## Computed elastic constant C13, mean nearest-neighbour distance and elastic constant C33 of crystals that contain aluminium

For 10 crystals that contain aluminium, the elastic constant C13, mean nearest-neighbour distance and elastic constant C33 were calculated with PET-OMAD-S in UPET. The results are given below.

<table>
<tr><th>crystal</th><th>structure</th><th>C13 (GPa)</th><th>mean nearest-neighbour distance (Å)</th><th>C33 (GPa)</th></tr>
<tr><td>Al2InSb2As</td><td>P3m1</td><td>28.9</td><td>2.624</td><td>102.0</td></tr>
<tr><td>AlH3</td><td>R-3c</td><td>29.3</td><td>1.725</td><td>82.9</td></tr>
<tr><td>AlInTe3</td><td>P6_3/mmc</td><td>30.2</td><td>2.774</td><td>89.0</td></tr>
<tr><td>Hf2AlC</td><td>R-3m</td><td>59.2</td><td>2.434</td><td>231.2</td></tr>
<tr><td>YScAl2P4</td><td>R-3m</td><td>65.8</td><td>2.579</td><td>162.5</td></tr>
<tr><td>Zr2Al3In3</td><td>P-4m2</td><td>75.8</td><td>2.980</td><td>126.2</td></tr>
<tr><td>Al2CuAg</td><td>P-6m2</td><td>80.1</td><td>2.610</td><td>172.6</td></tr>
<tr><td>YAlN2</td><td>R3m</td><td>91.4</td><td>1.990</td><td>287.4</td></tr>
<tr><td>Ga3AlN4</td><td>P3m1</td><td>92.2</td><td>1.925</td><td>365.9</td></tr>
<tr><td>HfAlWC</td><td>P-6m2</td><td>117.6</td><td>2.335</td><td>280.6</td></tr>
</table>

Ranked by elastic constant C13, the crystals largely follow the same ranking in elastic constant C33, but the match is not exact. Zr2Al3In3 is an exception to this: its elastic constant C13 is higher than that of Hf2AlC (75.8 GPa against 59.2 GPa), yet its elastic constant C33 is lower (126.2 GPa against 231.2 GPa).

At 365.9 GPa, the elastic constant C33 of Ga3AlN4 is the highest in the set. The elastic constant C33 of AlH3, 82.9 GPa, is the lowest. Splitting the table, the 3 crystals that contain indium give a mean elastic constant C33 of 105.7 GPa and the others a mean of 226.2 GPa.